The table lists the Young's modulus and elastic constant C44 of 17 crystals that contain calcium, calculated with MACE-MPA-0 in MACE 0.3.16.

| crystal | Young's modulus (GPa) | C44 (GPa) |
|---|---|---|
| CaHfMoO6 (P312) | 113.2 | 33.7 |
| BaCaO2 (P-6m2) | 44.9 | 2.5 |
| SrCaRu2O6 (Fm-3m) | 141.5 | 54.2 |
| Ca3Li3SbAsP (P-6) | 77.5 | 38.4 |
| CaTi2SnO6 (P4/mmm) | 238.3 | 84.5 |
| SrCaRh3O8 (R3m) | 90.0 | 30.7 |
| CaIn2Se4 (I-42m) | 18.6 | 4.7 |
| Ca2AlAuO4 (P4/mmm) | 126.2 | 26.3 |
| CaNdMg4 (F-43m) | 50.5 | 22.6 |
| CaSiO3 (cubic perovskite) | 406.9 | 229.4 |
| SrCaBr4 (R-3m) | 21.5 | 19.6 |
| Cs4CaPb3Br12 (Im-3m) | 22.2 | 5.0 |
| Ca3BAsO3 (P6_3/mmc) | 97.4 | 29.0 |
| CaSc2Si2O8 (P-3c1) | 73.7 | 22.3 |
| Ca4SbAs (I4mm) | 62.6 | 24.5 |
| CaB6 (Pm-3m) | 150.6 | 26.3 |
| CaGdCuO4 (I4mm) | 170.1 | 72.2 |

CaSiO3 has the highest Young's modulus in the table, at 406.9 GPa, and CaIn2Se4 the lowest, at 18.6 GPa. A higher elastic constant C44 usually goes with a higher Young's modulus in this set.

The trend fails for Ca3Li3SbAsP against CaB6: Ca3Li3SbAsP leads in elastic constant C44 (38.4 GPa against 26.3 GPa), but its Young's modulus is lower (77.5 GPa against 150.6 GPa). For the 10 crystals that contain oxygen, the Young's modulus averages 150.2 GPa. The rest average 57.6 GPa. Whether all of these crystals can be made lies outside what these calculations show, and some of them exist only on paper.